Crystals that contain indium: bulk modulus and band gap

Calculated bulk modulus and band gap are given for 7 crystals that contain indium, using MS2 as implemented in VASP 6.6.1. Mean atomic mass is derived from composition, not from the calculations.

| crystal | structure | bulk modulus (GPa) | mean atomic mass (u) | band gap (eV) |
|---|---|---|---|---|
| InAs | zinc blende | 56 | 95 | 0.0 |
| InN | wurtzite | 142 | 64 | 0.0 |
| InSb | zinc blende | 43 | 118 | 0.0 |
| ScInN2 | P4/mmm | 195 | 47 | 0.6 |
| ScIn3N4 | Pm-3m | 185 | 56 | 0.2 |
| InSb | rock salt | 57 | 118 | 0.0 |
| Sc3InN4 | Pm-3m | 208 | 38 | 0.7 |

We find the lowest bulk modulus for InSb (zinc blende), 43 GPa, and the highest for Sc3InN4, 208 GPa. Crystals with a higher mean atomic mass tend to have a lower bulk modulus. Compared with InAs, InSb (rock salt) has a higher mean atomic mass (118 u versus 95 u) and yet a higher bulk modulus (57 GPa versus 56 GPa). A mean bulk modulus of 182 GPa is found for the 4 crystals that contain nitrogen. The remaining crystals average 52 GPa.